The table below lists the mean nearest-neighbour distance and surface energy of 10 films with (100) faces, all calculated with PET-OMAD-S in UPET.

```
crystal          crystal structure    film  mean nearest-neighbour distance (Å)  surface energy (J/m²)
RuWO4(100)                    Cmmm   6.8 Å                               1.8877                  1.249
CoNiCuMo(100)                I-4m2   3.6 Å                               2.3580                  2.334
Al6Sb2AsP3(100)                 C2  12.3 Å                               2.4150                  0.704
TiPdSi2(100)                Pmn2_1   3.9 Å                               2.4383                  1.446
Al4CuRu(100)                  I422   6.0 Å                               2.4733                  1.849
Al4CuPt(100)                  I422   9.1 Å                               2.5006                  1.471
TaAs(100)                   I4_1md   6.9 Å                               2.5584                  2.352
BaSrSi4(100)                 I-4m2   6.7 Å                               2.6190                  0.770
TiPt(100)                     Pmma  11.4 Å                               2.6622                  1.982
BaSi(100)                     Cmcm   9.9 Å                               2.8496                  0.643
```

At the upper end of the range of surface energy lies TaAs(100) with 2.352 J/m², and at the lower end BaSi(100) with 0.643 J/m². Within this set, the mean nearest-neighbour distance does not follow the surface energy in any obvious way.